Using SIESTA 5.4.2 with LDA, the effective electron masses were calculated for 16 crystals that contain titanium, and the table below presents them side by side. The structures used here were not relaxed with the same method but had been relaxed beforehand with r2SCAN. The column for mean atomic mass stands apart from the rest, because it is determined by the formula rather than obtained from the calculations.

| crystal | structure | mean atomic mass (u) | electron mass (mₑ) |
|---|---|---|---|
| TiSiO4 | P-3m1 | 23.3 | 1.166 |
| ZrTiPb2O6 | P4mm | 64.9 | 0.824 |
| TiSn3S8 | R-3m | 55.0 | 0.621 |
| BaTiO3 | cubic perovskite | 46.6 | 0.548 |
| TiO2 | Pbca | 26.6 | 1.207 |
| LiTiSnBiO6 | R3 | 47.8 | 0.827 |
| Mg2TiSiO6 | R-3 | 22.1 | 1.868 |
| Ti4NiPt3Ge4 | R3m | 93.8 | 2.168 |
| TiSiC2 | P6_3mc | 25.0 | 0.353 |
| Ba3ZrTi2O9 | Pmm2 | 49.5 | 0.673 |
| Ba3HfTi2O9 | Amm2 | 55.3 | 0.790 |
| Ti2Bi2O7 | Fd-3m | 56.9 | 0.805 |
| Ba3ZrTi2O9 | Amm2 | 49.5 | 0.637 |
| TiSiO4 | I4_1md | 23.3 | 1.793 |
| Sr2HfTiO6 | Amm2 | 49.8 | 2.447 |
| TiSnO4 | Pnc2 | 38.4 | 1.183 |

In this table, the effective electron mass and the mean atomic mass show no clear relation to each other. The effective electron mass ranges from 0.353 mₑ for TiSiC2 up to 2.447 mₑ for Sr2HfTiO6, so these two crystals mark the smallest and the largest effective electron mass in the table.